Each row gives the calculated volume per atom, formation energy, elastic constant C33 and Grüneisen parameter of one of 13 crystals of space group P4/mmm that contain platinum (PBEsol, VASP).

```
crystal	volume per atom (Å³)	formation energy (eV/atom)	C33 (GPa)	Grüneisen parameter at 300 K
Ti2PtW	15.17	-0.54	313.1	1.9
AgPt	15.72	0.06	230.3	2.6
Hg2Pt	21.92	-0.09	213.1	1.6
TaPt	15.87	-0.67	466.5	2.3
PtWMo2	15.21	-0.08	392.5	2.4
K2PtCl4	28.52	-1.38	23.9	1.4
AlCuPt2	13.61	-0.72	281.1	2.3
K2PtBr4	33.15	-1.23	19.8	1.4
CdPt	16.72	-0.31	219.1	2.6
ZnPt	13.98	-0.56	243.2	2.3
PdPt	14.72	-0.03	306.9	2.4
AuPt	15.98	0.03	258.3	2.8
VPt	13.77	-0.58	457.4	2.2
```

Crystals with a higher formation energy mostly have a larger Grüneisen parameter as well. Hg2Pt goes against this: its formation energy is higher than that of TaPt (-0.09 eV/atom against -0.67 eV/atom), yet its Grüneisen parameter is smaller (1.6 against 2.3).